LDA calculations in SIESTA 5.4.2 gave the lattice parameter a, formation energy and density of states near the Fermi level listed here for 13 crystals of space group R3m that contain tellurium. Mean atomic masses come from the formulas, not from the calculations.

| crystal | a (Å) | formation energy (eV/atom) | DOS within 0.2 eV of the Fermi level (states/eV per atom) | mean atomic mass (u) |
|---|---|---|---|---|
| Al2TeSe2 | 3.725 | -0.6863 | 0.20 | 67.90 |
| Ga2TeSe2 | 3.746 | -0.3700 | 0.31 | 85.00 |
| Sc3SbTe6 | 4.083 | -0.9427 | 0.11 | 102.22 |
| GaAuTeS | 4.157 | -0.1979 | 0.10 | 106.59 |
| NiPd3Te4 | 3.915 | -0.1796 | 0.54 | 111.04 |
| ScGe2BiTe5 | 4.134 | -0.4220 | 0.15 | 115.24 |
| Cd4SnTe4Se | 4.181 | -0.2773 | 0.17 | 115.77 |
| InAuTeS | 4.239 | -0.1575 | 0.08 | 117.86 |
| ZnInBiTe | 4.524 | -0.0408 | 0.03 | 129.19 |
| HgSnTeSe | 4.230 | -0.2845 | 0.34 | 131.47 |
| Pt2TeS | 3.728 | -0.2835 | 0.53 | 137.46 |
| NiPt3Te4 | 3.903 | -0.1565 | 0.50 | 144.29 |
| Hg5Te4S | 4.419 | -0.1442 | 0.05 | 154.54 |

Density of states near the Fermi level and lattice parameter a mostly run opposite: a higher density of states near the Fermi level usually comes with a smaller lattice parameter a. Compare NiPd3Te4 and Al2TeSe2: the density of states near the Fermi level of NiPd3Te4 is higher (0.54 states/eV per atom against 0.20 states/eV per atom), but its lattice parameter a is larger (3.915 Å against 3.725 Å). HgSnTeSe and Sc3SbTe6 are another exception: HgSnTeSe has the higher density of states near the Fermi level (0.34 states/eV per atom against 0.11 states/eV per atom), but its lattice parameter a is larger (4.230 Å against 4.083 Å). NiPd3Te4 tops the table in density of states near the Fermi level with 0.54 states/eV per atom, while ZnInBiTe is at the bottom with 0.03 states/eV per atom.